**Net spin moment per atom and density of states near the Fermi level computed for crystals that contain tellurium**

The following table gives calculated net spin moment per atom and density of states near the Fermi level for 11 crystals that contain tellurium. The calculations used PBEsol and were carried out with GPAW. Prior to these calculations, all structures had been relaxed using rev-vdW-DF2. Mean atomic masses are derived from the formulas and do not depend on the calculations.

```
crystal   structure  net moment per atom (μB)  mean atomic mass (u)  DOS within 0.2 eV of the Fermi level (states/eV per atom)
VMoTe4        P-6m2                      0.14                 109.5                                                        0.3
CrTe2         P-3m1                      0.81                 102.4                                                        0.5
NbCrTe4        P2/m                      0.39                 109.2                                                        0.5
CrTeSe         P3m1                      0.78                  86.2                                                        0.5
ReWTeSe3       P3m1                      0.05                 122.4                                                        0.5
ReWTe4        P-6m2                      0.00                 146.7                                                        0.6
ReMoTe4       P-6m2                      0.07                 132.1                                                        0.6
MnTeS         P-6m2                      0.40                  71.5                                                        0.6
VTeSe         P-6m2                      0.25                  85.8                                                        0.7
PtReTe4        P2/m                      0.10                 148.6                                                        0.7
FeTe         P4/nmm                      1.01                  91.7                                                        0.8
```

The net spin moment per atom ranges from 0.00 μB for ReWTe4 to 1.01 μB for FeTe. Crystals with a higher mean atomic mass tend to have a smaller net spin moment per atom, although the relation is not strict. CrTe2 and VTeSe run against the tendency: with a mean atomic mass of 102.4 u against 85.8 u, CrTe2 has the higher mean atomic mass, whereas its net spin moment per atom, 0.81 μB against 0.25 μB, is larger. The mean net spin moment per atom is 0.06 μB for the 4 crystals that contain rhenium and 0.54 μB for the rest of the table.